**Ionisation energy, band gap and electron affinity of films with (100) faces**

We calculated the ionisation energy, band gap and electron affinity of 6 films with (100) faces with HSE06@PBE in GPAW 26.7.0. The results are collected in the table below. The structures used here are not relaxed with the same method. They were relaxed earlier with PBE.

```
crystal         crystal structure                     film  ionisation energy (eV)  band gap (eV)  electron affinity (eV)
In2SeS(100)                Pmn2_1                    6.1 Å                    5.90            1.4                   4.522
Zn3SO2(100)                  Imm2                    6.9 Å                    7.31            3.2                   4.069
AlGaO3(100)                     –  12 Å, Al at the surface                    8.19            4.7                   3.447
Zn2CdSeS2(100)               Imm2                    4.0 Å                    6.56            3.3                   3.262
AlBiO3(100)                  C2/m                   11.8 Å                    6.90            3.7                   3.238
NaLiC2(100)                  Imm2                    4.1 Å                    5.63            4.9                   0.782
```

- Among these crystals, the band gap ranges from 1.4 eV for In2SeS(100) to 4.9 eV for NaLiC2(100).
- Crystals with a larger band gap mostly have a smaller electron affinity. This is a tendency, not a strict rule.
- The tendency does not hold for AlGaO3(100) and Zn2CdSeS2(100). For AlGaO3(100), the band gap is 4.7 eV and the electron affinity is 3.447 eV. For Zn2CdSeS2(100), they are 3.3 eV and 3.262 eV. So AlGaO3(100) has the larger band gap but the larger electron affinity.
- Averaged over the 3 crystals that contain sulfur, the band gap is 2.6 eV. Averaged over the rest, it is 4.4 eV.